## Table of degree of spin polarisation near the Fermi level, maximum atomic spin moment and density of states near the Fermi level for crystals of space group P-4m2

For 7 crystals of space group P-4m2, the degree of spin polarisation near the Fermi level, maximum atomic spin moment and density of states near the Fermi level were calculated with BLYP using SIESTA, and the results are given below. The crystal structures used here had been relaxed beforehand with PBEsol. The mean atomic mass is not a calculated result but follows directly from the chemical formula.

\begin{tabular}{lrrrr}
\hline
crystal & degree of spin polarisation (\%) & max. spin moment of an atom (μB) & DOS within 0.2 eV of the Fermi level (states/eV per atom) & mean atomic mass (u) \\
\hline
NbVCo3Cu3 & 42.4 & 1.1 & 0.99 & 64 \\
NbFeCo3Cu3 & 63.4 & 2.9 & 0.59 & 65 \\
Cd2Co3Ni3N2 & 53.0 & 1.1 & 0.85 & 61 \\
Co3Cu3Pt2 & 67.2 & 1.7 & 1.09 & 95 \\
NbCo3Cu3Ru & 42.3 & 1.3 & 0.95 & 70 \\
NbCo3Cu3Os & 17.6 & 0.9 & 1.09 & 81 \\
V2Cu3Ir3 & 50.2 & 1.1 & 0.84 & 109 \\
\hline
\end{tabular}

Among the listed crystals, the degree of spin polarisation near the Fermi level of Co3Cu3Pt2 is highest and that of NbCo3Cu3Os is lowest, with 67.2 % and 17.6 % respectively. The degree of spin polarisation near the Fermi level and the maximum atomic spin moment largely increase together: the larger the maximum atomic spin moment, the higher the degree of spin polarisation near the Fermi level in most cases.

One deviation is found for NbCo3Cu3Ru and Cd2Co3Ni3N2. The maximum atomic spin moment is 1.3 μB for NbCo3Cu3Ru and 1.1 μB for Cd2Co3Ni3N2, while the degree of spin polarisation near the Fermi level is 42.3 % and 53.0 %, so the degree of spin polarisation near the Fermi level of NbCo3Cu3Ru is lower despite its larger maximum atomic spin moment. Of the crystals listed, 4 contain niobium. Their mean degree of spin polarisation near the Fermi level is 41.4 %, against 56.8 % for the remaining entries.